### Calculated mean nearest-neighbour distance and minimum direct gap, crystals that contain silicon

This data set holds 9 crystals that contain silicon with their mean nearest-neighbour distance and minimum direct gap, all calculated with PBE using VASP.

\begin{tabular}{lrr}
\hline
crystal & mean nearest-neighbour distance (Å) & minimum direct gap (eV) \\
\hline
Ti5SiN8 (F-43m) & 1.91 & 0.421 \\
Si7Ge (R3m) & 2.37 & 1.246 \\
Si3Sn2C5 (Cm) & 1.95 & 1.671 \\
HfSi5N8 (R-3m) & 1.85 & 1.887 \\
La2SiPbO6 (I4/m) & 2.00 & 2.401 \\
Mg4ZrSiO8 (C2/m) & 1.92 & 3.252 \\
Lu2Si3N4O3 (P-42\_1m) & 1.79 & 3.295 \\
HfSiO4 (F222) & 1.73 & 4.811 \\
Si3CO8 (P3m1) & 1.51 & 4.970 \\
\hline
\end{tabular}

- A larger mean nearest-neighbour distance tended to go with a smaller minimum direct gap in this table.
- La2SiPbO6 and Ti5SiN8 did not fit this. The mean nearest-neighbour distance of La2SiPbO6 was larger (2.00 Å against 1.91 Å), but its minimum direct gap, 2.401 eV, was larger than the 0.421 eV of Ti5SiN8.
- The minimum direct gap was largest for Si3CO8 and smallest for Ti5SiN8, with values of 4.970 eV and 0.421 eV.